# Crystals that contain arsenic compared by elastic constant C44, elastic constant C13, bulk modulus and transverse speed of sound

For 12 crystals that contain arsenic, we calculated the elastic constant C44, elastic constant C13, bulk modulus and transverse speed of sound with PET-OMAD-S, using UPET 0.3.1, and collect the results here.

| crystal | structure | C44 (GPa) | C13 (GPa) | bulk modulus (GPa) | transverse speed of sound (km/s) |
|---|---|---|---|---|---|
| In3AsN2 | I-4m2 | 40 | 83.90 | 95.35 | 2.1 |
| Ag3AsS4 | I-42m | 18 | 55.71 | 61.65 | 1.6 |
| GaInAsP | P-4m2 | 42 | 49.01 | 64.11 | 2.5 |
| GaB2SbAs2 | P3m1 | 52 | 44.19 | 90.66 | 3.2 |
| Al4Sb3As | I-42m | 40 | 40.54 | 54.50 | 2.7 |
| Al2AsP | P3m1 | 31 | 37.26 | 74.18 | 3.5 |
| LuAl2InAs4 | P4/mmm | 11 | 37.21 | 75.88 | 2.0 |
| Al4SbAs2P | R3m | 30 | 36.48 | 65.30 | 3.0 |
| Ga5InSbAs5 | P3m1 | 27 | 29.38 | 57.60 | 2.4 |
| Ga3InSb3As | R3m | 23 | 27.34 | 49.14 | 2.1 |
| Ga6As | R-3m | 21 | 25.68 | 43.62 | 2.1 |
| KSn2AsBr2 | P-6m2 | 16 | 25.35 | 30.79 | 1.5 |

Broadly, a higher transverse speed of sound goes with a higher elastic constant C44 in this set. Despite a transverse speed of sound of 3.5 km/s, higher than the 2.5 km/s of GaInAsP, Al2AsP has an elastic constant C44 of 31 GPa, which is lower than the 42 GPa of GaInAsP. In this set, the elastic constant C44 is highest for GaB2SbAs2 (52 GPa) and lowest for LuAl2InAs4 (11 GPa).